## Calculated values of defect formation energy and maximum shift of a host atom across gallium interstitials

The data set covers 16 gallium interstitials. For each of them the defect formation energy and maximum shift of a host atom were calculated in UPET with PET-OMat-S, and the results are listed in the table.

| crystal | crystal structure | defect | defect formation energy (eV) | max. shift of a host atom (Å) |
|---|---|---|---|---|
| GaBBi2 | P3m1 | Ga interstitial, cell of 37 atoms | 0.93 | 0.17 |
| Ga2TeS2 | I4_1md | Ga interstitial, cell of 31 atoms | 1.12 | 0.67 |
| Sr2AlGa3Au4 | P-4m2 | Ga interstitial, cell of 31 atoms | 1.13 | 2.35 |
| Ga2SbAs | Pmm2 | Ga interstitial, cell of 25 atoms | 1.51 | 0.12 |
| Li2AlGaGe2 | R3m | Ga interstitial, cell of 25 atoms | 1.62 | 0.12 |
| AlGaIn2As4 | P-42m | Ga interstitial, cell of 33 atoms | 1.88 | 0.11 |
| GaInAsN | P3m1 | Ga interstitial, cell of 37 atoms | 2.04 | 0.15 |
| GaBAsP | P3m1 | Ga interstitial, cell of 37 atoms | 2.11 | 1.46 |
| GaAgO2 | P6_3/mmc | Ga interstitial, cell of 33 atoms | 2.24 | 1.43 |
| ScGaCu2O4 | P-3m1 | Ga interstitial, cell of 33 atoms | 2.36 | 1.64 |
| GaP | wurtzite | Ga interstitial, cell of 37 atoms | 2.38 | 0.13 |
| AlGaIn2P4 | Pmm2 | Ga interstitial, cell of 33 atoms | 2.41 | 0.11 |
| Ga4As3P | R3m | Ga interstitial, cell of 33 atoms | 2.55 | 0.21 |
| AlGa2AsP2 | P3m1 | Ga interstitial, cell of 25 atoms | 2.93 | 0.16 |
| AlGa3P4 | Pmm2 | Ga interstitial, cell of 33 atoms | 3.11 | 0.24 |
| GaIn2N3 | P3m1 | Ga interstitial, cell of 37 atoms | 3.38 | 1.29 |

The defect formation energy hardly separates the Ga interstitial in ScGaCu2O4 (2.36 eV) from the Ga interstitial in GaP (2.38 eV), while the maximum shift of a host atom does: 1.64 Å against 0.13 Å. No clear trend connects the defect formation energy with the maximum shift of a host atom here. All defects are neutral, and their energies refer to atoms exchanged with the pure elements.